# Crystals that contain lithium: formation energy and volume per atom

Calculated formation energy and volume per atom for 9 crystals that contain lithium. Method: WC. Code: SIESTA 5.4.2.

| crystal | formation energy (eV/atom) | volume per atom (Å³) |
|---|---|---|
| Li2I3 (R-3c) | −1.1445 | 29.17 |
| Li2CrSe2 (P-4m2) | −0.7656 | 20.98 |
| NaLiCu2Te2 (P-3m1) | −0.4664 | 20.65 |
| LiCu2AgTe2 (P-3m1) | −0.1379 | 18.99 |
| LiSi2 (CdI2 type) | 0.0407 | 18.28 |
| Li3Ag (P6_3/mmc) | −0.1410 | 16.35 |
| LiYF4 (I4_1/a) | −3.9107 | 11.98 |
| Li4Zn4PN3 (P-43m) | −0.4121 | 11.04 |
| LiTaO3 (R3c) | −2.9348 | 10.55 |

Formation energy runs from −3.9107 eV/atom for LiYF4 up to 0.0407 eV/atom for LiSi2. No clear link between formation energy and volume per atom in this table.